## Computed band gap, volume per atom and Grüneisen parameter across crystals of space group P-4m2 that contain tin

For 10 crystals of space group P-4m2 that contain tin, the band gap, volume per atom and Grüneisen parameter were calculated in VASP 6.6.1 at the PBEsol level and are listed below.

\begin{tabular}{lrrr}
\hline
crystal & band gap (eV) & volume per atom (Å³) & Grüneisen parameter at 300 K \\
\hline
GeSnPb2 & 0.0 & 34.8 & 0.4 \\
Ge2SnPb & 0.0 & 30.0 & 0.6 \\
Ge3Sn & 0.0 & 25.6 & 0.7 \\
Si2GeSn & 0.2 & 24.0 & 0.6 \\
Si7Sn & 0.2 & 21.6 & 0.5 \\
Mg2Cu2SnSb & 0.0 & 19.4 & 1.7 \\
ZrHfNi2Sn2 & 0.4 & 18.5 & 1.6 \\
HfTiNi2Sn2 & 0.4 & 17.6 & 1.6 \\
Hf2Ni2GeSn & 0.5 & 17.2 & 1.6 \\
SiSnC2 & 1.0 & 12.9 & 0.8 \\
\hline
\end{tabular}

At the top of the Grüneisen parameter range sits Mg2Cu2SnSb with 1.7. At the bottom is GeSnPb2 with 0.4. Where Grüneisen parameter is larger, volume per atom is usually smaller. Compare Mg2Cu2SnSb with SiSnC2. The Grüneisen parameter of Mg2Cu2SnSb is larger (1.7 against 0.8), yet its volume per atom (19.4 Å³) is larger than that of SiSnC2 (12.9 Å³). Of the crystals in the table, 3 contain nickel. Their mean Grüneisen parameter is 1.6, compared with 0.8 for the remainder.